Computed static permittivity, effective hole mass, minimum direct gap and refractive index of selected crystals that contain yttrium

For 15 crystals that contain yttrium, the static permittivity, effective hole mass, minimum direct gap and refractive index were calculated with PBEsol using VASP. The results are given in the table.

| crystal | structure | static relative permittivity | hole mass (mₑ) | minimum direct gap (eV) | long-wavelength refractive index |
|---|---|---|---|---|---|
| YAgSe2 | P3m1 | 16 | 0.393 | 1.516 | 2.936 |
| KYMgN2 | P-4m2 | 13 | 2.391 | 1.531 | 2.215 |
| YCuS2 | P-4m2 | 11 | 1.464 | 1.617 | 2.766 |
| YAlCO | P6_3mc | 19 | 0.635 | 2.111 | 2.751 |
| K2Y2S3O | Pm | 12 | 0.629 | 2.192 | 2.159 |
| YGa2InO6 | P-3m1 | 16 | 1.957 | 2.201 | 2.106 |
| Y2SeO2 | I4/mmm | 32 | 0.537 | 2.462 | 2.512 |
| YGaN2 | I-42d | 21 | 1.014 | 2.468 | 2.715 |
| YAuO2 | R-3m | 12 | 0.523 | 2.555 | 2.387 |
| YNbO4 | C2/c | 20 | 1.768 | 3.723 | 2.219 |
| Y2TaNbO8 | P2 | 17 | 1.761 | 3.808 | 2.204 |
| Y2Ti2O7 | C2/m | 15 | 1.690 | 3.944 | 2.055 |
| Lu2YScO6 | R3 | 16 | 1.210 | 4.135 | 2.050 |
| LuYScAlO6 | R3 | 17 | 1.859 | 4.464 | 2.084 |
| YHO2 | Pnma | 11 | 2.919 | 4.897 | 1.893 |

With some exceptions, the crystals with a higher refractive index are those with a smaller minimum direct gap. An exception is YGaN2: its refractive index is higher than that of KYMgN2 (2.715 against 2.215), yet its minimum direct gap is larger (2.468 eV against 1.531 eV).

Likewise, the refractive index of YAuO2 (2.387) is higher than that of K2Y2S3O (2.159), while the minimum direct gap of YAuO2 (2.555 eV) is larger than that of K2Y2S3O (2.192 eV). The 11 crystals that contain oxygen have a mean refractive index of 2.220, compared with 2.658 for the others. YGa2InO6 and LuYScAlO6 have nearly the same refractive index (2.106 and 2.084) but clearly different values of minimum direct gap (2.201 eV and 4.464 eV).